Computed bulk modulus and lattice thermal conductivity at 300 K for a set of crystals of two elements

We calculate the bulk modulus and lattice thermal conductivity at 300 K of 6 crystals of two elements with PET-MAD-S 1.6+D3(BJ), using UPET, and collect the results in the table below.

```
crystal           bulk modulus (GPa)  lattice thermal conductivity at 300 K (W/(m K))
CaF2 (fluorite)                   88                                              9.5
SrTe (rock salt)                  37                                             10.8
MgTe (wurtzite)                   36                                             12.7
SrO (rock salt)                   93                                             15.1
AsP5 (Cm)                         24                                             19.2
InP (wurtzite)                    67                                             65.9
```

If you sort by lattice thermal conductivity at 300 K, the bulk moduli come out with no clear pattern. The bulk modulus ranges from 24 GPa for AsP5 up to 93 GPa for SrO.